# Oxygen interstitials compared by density of states near the Fermi level and maximum shift of a host atom

For this comparison I took 13 oxygen interstitials and calculated their density of states near the Fermi level and maximum shift of a host atom with PBE+D3(BJ), using VASP 6.6.1.

```
crystal    crystal structure                            defect  DOS within 0.4 eV of the Fermi level (states/eV per atom)  max. shift of a host atom (Å)
NbSe2               P6_3/mmc  O interstitial, cell of 25 atoms                                                       0.53                          0.511
TaSe2               P6_3/mmc  O interstitial, cell of 25 atoms                                                       0.49                          0.549
TaTe2                   C2/m  O interstitial, cell of 28 atoms                                                       0.38                          0.594
TaPtSe2S2              P-3m1  O interstitial, cell of 25 atoms                                                       0.29                          0.486
NbWTeSe3                P3m1  O interstitial, cell of 25 atoms                                                       0.27                          1.091
TaNbW2Se8               Pmm2  O interstitial, cell of 25 atoms                                                       0.24                          0.573
HfTe2              CdI2 type  O interstitial, cell of 28 atoms                                                       0.24                          0.820
TaW3Se4S4               P3m1  O interstitial, cell of 37 atoms                                                       0.20                          1.366
TiS2               CdI2 type  O interstitial, cell of 28 atoms                                                       0.18                          0.781
HfPt2Se6               P-3m1  O interstitial, cell of 37 atoms                                                       0.16                          1.049
Nb2PdS3O3                 Cm  O interstitial, cell of 28 atoms                                                       0.13                          0.570
NbW2MoSe8               Pmm2  O interstitial, cell of 25 atoms                                                       0.09                          0.500
SnO                   P4/nmm  O interstitial, cell of 33 atoms                                                       0.02                          0.410
```

The highest density of states near the Fermi level in the table belongs to the O interstitial in NbSe2, at 0.53 states/eV per atom, and the lowest to the O interstitial in SnO, at 0.02 states/eV per atom. I looked for a link between the density of states near the Fermi level and the maximum shift of a host atom in these crystals and did not find a clear one.